**Computed defect formation energy, maximum shift of a host atom and outward shift of the neighbours of point defects in crystals that contain gallium**

This table lists the defect formation energy, maximum shift of a host atom and outward shift of the neighbours of 11 point defects in crystals that contain gallium. All values were calculated with SevenNet-l3i5 in SevenNet.

```json
[
  {"crystal": "ScGaN2", "crystal structure": "R-3m", "defect": "Ga vacancy, +1% biaxial strain in the (0001) plane, cell of 27 atoms", "defect formation energy (eV)": 3.3, "max. shift of a host atom (Å)": 0.163, "mean outward shift of neighbours (Å)": 0.158},
  {"crystal": "MgGaInO4", "crystal structure": "R3m", "defect": "In-on-Ga antisite, cell of 28 atoms", "defect formation energy (eV)": 1.3, "max. shift of a host atom (Å)": 0.137, "mean outward shift of neighbours (Å)": 0.130},
  {"crystal": "MgAlGaO4", "crystal structure": "Imma", "defect": "Mg vacancy, cell of 27 atoms", "defect formation energy (eV)": 8.4, "max. shift of a host atom (Å)": 0.128, "mean outward shift of neighbours (Å)": 0.101},
  {"crystal": "AlGaO3", "crystal structure": "Cm", "defect": "Ga-on-Al antisite (6-fold site), cell of 30 atoms", "defect formation energy (eV)": 2.9, "max. shift of a host atom (Å)": 0.083, "mean outward shift of neighbours (Å)": 0.063},
  {"crystal": "Ga3AlN4", "crystal structure": "P-43m", "defect": "Ga-on-Al antisite, cell of 32 atoms", "defect formation energy (eV)": 1.9, "max. shift of a host atom (Å)": 0.054, "mean outward shift of neighbours (Å)": 0.054},
  {"crystal": "Al5GaAs6", "crystal structure": "Pmm2", "defect": "As-on-Al antisite (site 3 of 3), cell of 24 atoms", "defect formation energy (eV)": 1.6, "max. shift of a host atom (Å)": 0.059, "mean outward shift of neighbours (Å)": 0.053},
  {"crystal": "AlGa5As6", "crystal structure": "Cm", "defect": "Al-on-As antisite (site 2 of 4), cell of 36 atoms", "defect formation energy (eV)": 2.1, "max. shift of a host atom (Å)": 0.063, "mean outward shift of neighbours (Å)": 0.045},
  {"crystal": "AlGa3P4", "crystal structure": "P3m1", "defect": "Ga-on-Al antisite, cell of 32 atoms", "defect formation energy (eV)": 0.5, "max. shift of a host atom (Å)": 0.016, "mean outward shift of neighbours (Å)": 0.015},
  {"crystal": "Ga2SeS", "crystal structure": "–", "defect": "S-on-Se antisite, sheet, cell of 36 atoms", "defect formation energy (eV)": -0.2, "max. shift of a host atom (Å)": 0.066, "mean outward shift of neighbours (Å)": -0.051},
  {"crystal": "GaSb3Te2Se4", "crystal structure": "–", "defect": "Sb-on-Te antisite (site 2 of 2), sheet, cell of 20 atoms", "defect formation energy (eV)": 0.8, "max. shift of a host atom (Å)": 0.295, "mean outward shift of neighbours (Å)": -0.104},
  {"crystal": "GaSb", "crystal structure": "zinc blende", "defect": "Ga vacancy, cell of 31 atoms", "defect formation energy (eV)": 1.1, "max. shift of a host atom (Å)": 0.268, "mean outward shift of neighbours (Å)": -0.268}
]
```

The Mg vacancy in MgAlGaO4 has the highest defect formation energy in the table, at 8.4 eV. The S-on-Se antisite in Ga2SeS has the lowest defect formation energy, at -0.2 eV. Crystals with a higher defect formation energy tend to have a larger outward shift of the neighbours as well. Compare the Al-on-As antisite in AlGa5As6 with the In-on-Ga antisite in MgGaInO4. The defect formation energy is 2.1 eV for the Al-on-As antisite in AlGa5As6 and 1.3 eV for the In-on-Ga antisite in MgGaInO4. By the tendency, you would expect the opposite of what we find: the outward shift of the neighbours of the Al-on-As antisite in AlGa5As6 is smaller, 0.045 Å against 0.130 Å. The Ga vacancy in GaSb and the Ga-on-Al antisite in AlGa3P4 are another exception. The Ga vacancy in GaSb has the higher defect formation energy (1.1 eV against 0.5 eV). Yet its outward shift of the neighbours is smaller: -0.268 Å against 0.015 Å.